# Comparison of bulk modulus, elastic constant C44 and density across crystals of three elements

Calculations with SevenNet-0 in SevenNet were carried out for 12 crystals of three elements, and the resulting bulk modulus, elastic constant C44 and density are tabulated below. The mean atomic mass is included for reference. It is fixed by the formula and does not come from the calculations.

| crystal | structure | bulk modulus (GPa) | C44 (GPa) | mean atomic mass (u) | density (g/cm³) |
|---|---|---|---|---|---|
| MnHI | P6_3/mmc | 24 | 6.37 | 60.9 | 3.9 |
| Al4Sb3As | R3m | 52 | 17.62 | 68.5 | 4.0 |
| V3Ga3N8 | P-6 | 117 | 19.85 | 33.9 | 4.2 |
| Zn4CdS5 | I-4m2 | 67 | 35.81 | 53.4 | 4.2 |
| MgGa2Se4 | I-4 | 33 | 24.64 | 68.5 | 4.3 |
| Zn2SeS | R3m | 64 | 22.68 | 60.4 | 4.6 |
| RbZnF3 | cubic perovskite | 66 | 32.97 | 41.6 | 4.7 |
| TiNbN2 | P4/mmm | 293 | 47.45 | 42.2 | 6.8 |
| LaLuSn6 | P4/mmm | 56 | 14.29 | 128.3 | 8.0 |
| HfSnO3 | cubic perovskite | 171 | 57.15 | 69.0 | 8.1 |
| Ta5NbN6 | P-6 | 299 | 108.47 | 90.1 | 12.9 |
| HfFeIr6 | Fm-3m | 307 | 101.43 | 173.5 | 19.5 |

On the whole, a higher bulk modulus is accompanied by a higher elastic constant C44, though some exceptions occur. If V3Ga3N8 is compared with MgGa2Se4, the tendency is seen to be reversed. The bulk modulus of V3Ga3N8 (117 GPa) is higher than that of MgGa2Se4 (33 GPa), whereas its elastic constant C44 (19.85 GPa) is lower than that of MgGa2Se4 (24.64 GPa). The highest elastic constant C44 in the table is found for Ta5NbN6, at 108.47 GPa, and the lowest elastic constant C44 for MnHI, at 6.37 GPa.